The values of density of states near the Fermi level and Fermi velocity shown here for 13 crystals that contain indium come from r2SCAN+rVV10 calculations carried out in VASP 6.6.1. For the structures, we used geometries relaxed with r2SCAN. The mean atomic mass is not a calculated result. It follows directly from the chemical formula.

\begin{tabular}{lrrr}
\hline
crystal & DOS within 0.2 eV of the Fermi level (states/eV per atom) & mean Fermi velocity (×10⁵ m/s) & mean atomic mass (u) \\
\hline
Cr2In (I4/mmm) & 0.778 & 3.42 & 72.94 \\
InAgRe2 (P4/mmm) & 1.012 & 4.22 & 148.78 \\
InNi2Cu (F-43m) & 0.572 & 5.87 & 73.94 \\
InBSbAs (Pmm2) & 0.429 & 6.62 & 80.58 \\
Li2InNi (F-43m) & 0.450 & 7.05 & 46.85 \\
ScInAu2 (Heusler) & 0.432 & 7.65 & 138.43 \\
GaInSbN (Pmm2) & 0.276 & 7.75 & 80.08 \\
GaInTe2 (R-3m) & 0.422 & 8.71 & 109.94 \\
InAgBi (Imm2) & 0.414 & 9.88 & 143.89 \\
InCuAg2 (P3m1) & 0.275 & 10.82 & 98.53 \\
InAg (R-3m) & 0.353 & 12.04 & 111.34 \\
InSb (I-4m2) & 0.385 & 12.56 & 118.29 \\
MgInAg2 (Heusler) & 0.198 & 14.64 & 88.72 \\
\hline
\end{tabular}

- The Fermi velocity is highest for MgInAg2 and lowest for Cr2In, at 14.64 ×10⁵ m/s and 3.42 ×10⁵ m/s respectively.
- There is a general tendency here: where the Fermi velocity is higher, the density of states near the Fermi level is usually lower.
- Comparing InAgBi and GaInSbN shows an exception. The Fermi velocity is higher for InAgBi (9.88 ×10⁵ m/s) than for GaInSbN (7.75 ×10⁵ m/s). The density of states near the Fermi level, however, is higher for InAgBi (0.414 states/eV per atom) than for GaInSbN (0.276 states/eV per atom).